For this exercise we computed the lattice thermal conductivity at 300 K, density and volume per atom of 17 crystals of space group P3m1 that contain arsenic with PET-OMat-S, using UPET, and collected the results in the following table. The column with the mean atomic mass is derived from the formula and does not come from the calculations.

```json
[
  {"crystal": "Al3AsP2", "lattice thermal conductivity at 300 K (W/(m K))": 47.3, "mean atomic mass (u)": 36.3, "density (g/cm³)": 2.8, "volume per atom (Å³)": 21.73},
  {"crystal": "CaMg2AsP", "lattice thermal conductivity at 300 K (W/(m K))": 4.6, "mean atomic mass (u)": 38.9, "density (g/cm³)": 2.8, "volume per atom (Å³)": 22.76},
  {"crystal": "Al2Ga2AsP3", "lattice thermal conductivity at 300 K (W/(m K))": 44.4, "mean atomic mass (u)": 45.2, "density (g/cm³)": 3.5, "volume per atom (Å³)": 21.53},
  {"crystal": "Al2InAsP2", "lattice thermal conductivity at 300 K (W/(m K))": 29.8, "mean atomic mass (u)": 50.9, "density (g/cm³)": 3.6, "volume per atom (Å³)": 23.48},
  {"crystal": "Al2GaAs2P", "lattice thermal conductivity at 300 K (W/(m K))": 29.9, "mean atomic mass (u)": 50.8, "density (g/cm³)": 3.7, "volume per atom (Å³)": 22.66},
  {"crystal": "Al5InAs6", "lattice thermal conductivity at 300 K (W/(m K))": 23.3, "mean atomic mass (u)": 58.3, "density (g/cm³)": 4.0, "volume per atom (Å³)": 24.47},
  {"crystal": "Al2InAs2P", "lattice thermal conductivity at 300 K (W/(m K))": 16.1, "mean atomic mass (u)": 58.3, "density (g/cm³)": 4.0, "volume per atom (Å³)": 24.45},
  {"crystal": "GaAl3As4", "lattice thermal conductivity at 300 K (W/(m K))": 36.6, "mean atomic mass (u)": 56.3, "density (g/cm³)": 4.0, "volume per atom (Å³)": 23.61},
  {"crystal": "Al4Sb3As", "lattice thermal conductivity at 300 K (W/(m K))": 23.2, "mean atomic mass (u)": 68.5, "density (g/cm³)": 4.0, "volume per atom (Å³)": 28.51},
  {"crystal": "Al2GaAs3", "lattice thermal conductivity at 300 K (W/(m K))": 36.0, "mean atomic mass (u)": 58.1, "density (g/cm³)": 4.1, "volume per atom (Å³)": 23.63},
  {"crystal": "Ga2InAsP2", "lattice thermal conductivity at 300 K (W/(m K))": 27.1, "mean atomic mass (u)": 65.2, "density (g/cm³)": 4.6, "volume per atom (Å³)": 23.67},
  {"crystal": "In2AsP", "lattice thermal conductivity at 300 K (W/(m K))": 30.1, "mean atomic mass (u)": 83.9, "density (g/cm³)": 5.0, "volume per atom (Å³)": 28.04},
  {"crystal": "GaIn3As4", "lattice thermal conductivity at 300 K (W/(m K))": 12.5, "mean atomic mass (u)": 89.2, "density (g/cm³)": 5.2, "volume per atom (Å³)": 28.24},
  {"crystal": "Ga2BSbAs2", "lattice thermal conductivity at 300 K (W/(m K))": 29.2, "mean atomic mass (u)": 70.3, "density (g/cm³)": 5.3, "volume per atom (Å³)": 21.95},
  {"crystal": "B3SbAs2", "lattice thermal conductivity at 300 K (W/(m K))": 276.9, "mean atomic mass (u)": 50.7, "density (g/cm³)": 5.4, "volume per atom (Å³)": 15.47},
  {"crystal": "Ga8AsN7", "lattice thermal conductivity at 300 K (W/(m K))": 38.6, "mean atomic mass (u)": 45.7, "density (g/cm³)": 5.8, "volume per atom (Å³)": 12.98},
  {"crystal": "B3BiAs2", "lattice thermal conductivity at 300 K (W/(m K))": 108.9, "mean atomic mass (u)": 65.2, "density (g/cm³)": 6.6, "volume per atom (Å³)": 16.29}
]
```

If you plot the volume per atom against the lattice thermal conductivity at 300 K, most points follow a falling trend, so a higher lattice thermal conductivity at 300 K usually means a smaller volume per atom. Not every pair follows the trend. Compare In2AsP and CaMg2AsP: the lattice thermal conductivity at 300 K is 30.1 W/(m K) for In2AsP and 4.6 W/(m K) for CaMg2AsP, while the volume per atom is 28.04 Å³ and 22.76 Å³, so here the volume per atom is larger for the crystal whose lattice thermal conductivity at 300 K is higher. Averaged over the 3 crystals that contain boron, the lattice thermal conductivity at 300 K comes to 138.3 W/(m K), compared with 28.5 W/(m K) for the rest of the table. The calculations cannot tell us whether each of these crystals can be made, and a few of them exist only on paper.